### Point defects in crystals that contain germanium: outward shift of the neighbours and maximum shift of a host atom

The following table gives the outward shift of the neighbours and maximum shift of a host atom of 19 point defects in crystals that contain germanium, as calculated with r2SCAN in VASP.

```
crystal     crystal structure                                                      defect  mean outward shift of neighbours (Å)  max. shift of a host atom (Å)
Si3Ge                      Pm                  Si vacancy (site 3 of 9), cell of 23 atoms                                −0.048                           0.23
Ge3Sn                    P3m1           Sn-on-Ge antisite (site 2 of 6), cell of 32 atoms                                 0.111                           0.13
SiGe2                    C2/m                  Ge vacancy (site 2 of 4), cell of 23 atoms                                −0.120                           0.28
Si11Ge                     Cm                 Si vacancy (site 9 of 11), cell of 35 atoms                                −0.104                           0.23
GeSn                     P3m1           Sn-on-Ge antisite (site 1 of 3), cell of 24 atoms                                 0.115                           0.18
Mg2TiGeO6                  R3           Ge-on-Mg antisite (site 2 of 2), cell of 40 atoms                                 0.090                           0.13
SiGe4Sn                  P3m1                         Ge-on-Si antisite, cell of 24 atoms                                 0.035                           0.04
WMo3Si4Ge4               P4mm  W-on-Mo antisite (next to 5 Ge and 5 Si), cell of 24 atoms                                 0.001                           0.00
Si2GeC                    R3m            C-on-Si antisite (3-fold site), cell of 28 atoms                                −0.178                           0.72
Mg2Ge            antifluorite                         Mg-on-Ge antisite, cell of 24 atoms                                 0.070                           0.07
Si4GeC3                    Pm                  Ge vacancy (site 2 of 2), cell of 31 atoms                                −0.258                           0.43
Mg2GeO4                spinel                                 O vacancy, cell of 27 atoms                                −0.162                           0.16
SiGeO4                   Cmmm         O vacancy (next to 1 Ge and 2 Si), cell of 23 atoms                                −0.167                           0.69
Ge7Sn5                     C2           Ge-on-Sn antisite (site 2 of 3), cell of 24 atoms                                −0.118                           0.20
Si3Ge5                     Cm                  Ge vacancy (site 2 of 5), cell of 31 atoms                                −0.113                           0.32
Si4Ge5Sn                   Cm           Sn-on-Si antisite (site 4 of 4), cell of 30 atoms                                 0.173                           0.18
Si5GeC4                  Imm2           Ge-on-Si antisite (next to 3 C), cell of 30 atoms                                 0.070                           0.08
Ru4SiGe3                   R3                         Ge-on-Si antisite, cell of 32 atoms                                 0.044                           0.06
Si5Ge                      Cm                 Si vacancy (site 4 of 10), cell of 35 atoms                                −0.216                           0.40
```

A tendency was apparent for the maximum shift of a host atom to be smaller in crystals whose outward shift of the neighbours was larger. A comparison of the Sn-on-Si antisite in Si4Ge5Sn and the W-on-Mo antisite in WMo3Si4Ge4 gave a contrary result: the Sn-on-Si antisite in Si4Ge5Sn had a larger outward shift of the neighbours (0.173 Å, against 0.001 Å for the W-on-Mo antisite in WMo3Si4Ge4), but its maximum shift of a host atom was larger (0.18 Å, against 0.00 Å). A further exception was the Sn-on-Ge antisite in GeSn, which had a larger outward shift of the neighbours than the Ge-on-Si antisite in SiGe4Sn (0.115 Å against 0.035 Å), yet its maximum shift of a host atom of 0.18 Å was larger than that of the Ge-on-Si antisite in SiGe4Sn, at 0.04 Å.